Values of lattice parameter c, volume per atom, maximum zone-centre phonon frequency without LO shift and density calculated for crystals with the wurtzite structure

The table lists the calculated lattice parameter c, volume per atom, maximum zone-centre phonon frequency without LO shift and density of 13 crystals with the wurtzite structure. All values were obtained with r2SCAN+D3(BJ)-ATM in the unnamed plane-wave code.

```
crystal,c (Å),volume per atom (Å³),"max. phonon at Γ, no LO shift (cm⁻¹)",density (g/cm³)
BN,4.2016,5.87,1148,3.5
AlN,4.9656,10.33,745,3.3
GaN,5.1727,11.30,702,6.2
ZnO,5.1987,11.73,550,5.8
ZnS,6.2236,19.37,345,4.2
GaP,6.3155,20.04,380,4.2
AlP,6.3326,20.36,444,2.4
MgS,6.4249,22.40,347,2.1
GaAs,6.5610,22.49,270,5.3
AlAs,6.5656,22.64,369,3.7
CdS,6.7415,25.10,300,4.8
InAs,7.0557,28.16,215,5.6
MgTe,7.4214,33.32,270,3.8
```

Of the crystals listed, GaN has the highest density (6.2 g/cm³) and MgS the lowest density (2.1 g/cm³). For the crystals in the table, the maximum zone-centre phonon frequency without LO shift gives no clear indication of the density.

Although the maximum zone-centre phonon frequencies without LO shift of ZnS and MgS are almost equal, at 345 cm⁻¹ and 347 cm⁻¹, their densities are clearly different, at 4.2 g/cm³ and 2.1 g/cm³. Descending the group in the series AlAs 3.7 g/cm³, GaAs 5.3 g/cm³, InAs 5.6 g/cm³ leads to a higher density at every step.